# Computed band gaps of selected crystals that contain hydrogen

For 6 crystals that contain hydrogen, the band gaps were calculated with optB88-vdW, using CP2K 2026.2, and are summarised in the table. Prior to these calculations, the structures had been relaxed with HSE06+D3. Mean atomic masses were determined from the formulae and are not outputs of the calculations.

```
crystal           mean atomic mass (u)  band gap (eV)
H2SeC4N (P2_1/c)                 17.88            2.8
H4CSN2 (Pmc2_1)                   9.51            3.4
PH2SeC8F3 (P-1)                  17.67            1.5
H4CN2O (Pnma)                     7.51            5.3
H4SeCN2 (Pmc2_1)                 15.38            2.9
TeH4CN2 (Pnma)                   21.46            2.7
```

Of the crystals listed, H4CN2O has the largest band gap, at 5.3 eV, and PH2SeC8F3 the smallest, at 1.5 eV. Crystals with a higher mean atomic mass tend to have a smaller band gap, though not without exceptions. An exception is seen for H2SeC4N and PH2SeC8F3: H2SeC4N has the higher mean atomic mass of the two (17.88 u against 17.67 u), yet its band gap is larger (2.8 eV against 1.5 eV). A mean band gap of 2.4 eV is obtained for the 3 crystals that contain selenium, compared with 3.8 eV for the rest. Calculations of this kind do not show whether all of these crystals can be made, and some of them exist only on paper.